Results for elastic constant C12 and minimum optical phonon frequency of crystals of two elements

The elastic constant C12 and minimum optical phonon frequency of 19 crystals of two elements were calculated with PBE by means of the unnamed code. The values are reported in the table below.

| crystal | C12 (GPa) | min. optical phonon at Γ (cm⁻¹) |
|---|---|---|
| Cr7W6 (R-3m) | 243 | 76 |
| OsO3 (ReO3 type) | 62 | 322 |
| MoPb2 (P6_222) | 57 | 43 |
| CO2 (P4_12_12) | 23 | 153 |
| Sc3Tl (Cu3Au type) | 45 | 114 |
| Ge11Sn (P3m1) | 34 | 34 |
| Ge3Sb4 (Fd-3m) | 45 | -43 |
| B2Te5 (I4/m) | -12 | 78 |
| VO2 (rutile) | 207 | -266 |
| BaO2 (I4/mmm) | 56 | 133 |
| Si2B13 (R-3m) | 120 | -234 |
| GeO2 (P4_2/mnm) | 141 | 151 |
| Sc3Ru2 (P6_3/m) | 80 | 45 |
| SiGe (P-6m2) | 39 | 52 |
| Sn3Sb4 (P6_3/m) | 12 | -44 |
| Sn3N4 (P6_3/m) | 98 | 55 |
| SnO2 (P4_2/mnm) | 140 | 109 |
| NiRu3 (P-6m2) | 175 | 125 |
| Si7Ge (P-43m) | 54 | 119 |

Within this set of crystals, the minimum optical phonon frequency shows no evident dependence on the elastic constant C12. Of all entries, the elastic constant C12 of Cr7W6 is the highest, with 243 GPa. The elastic constant C12 of B2Te5 is the lowest, with -12 GPa. A negative entry in the table of phonon frequencies is to be read as an imaginary frequency. Where one occurs, the structure is not stable in this form.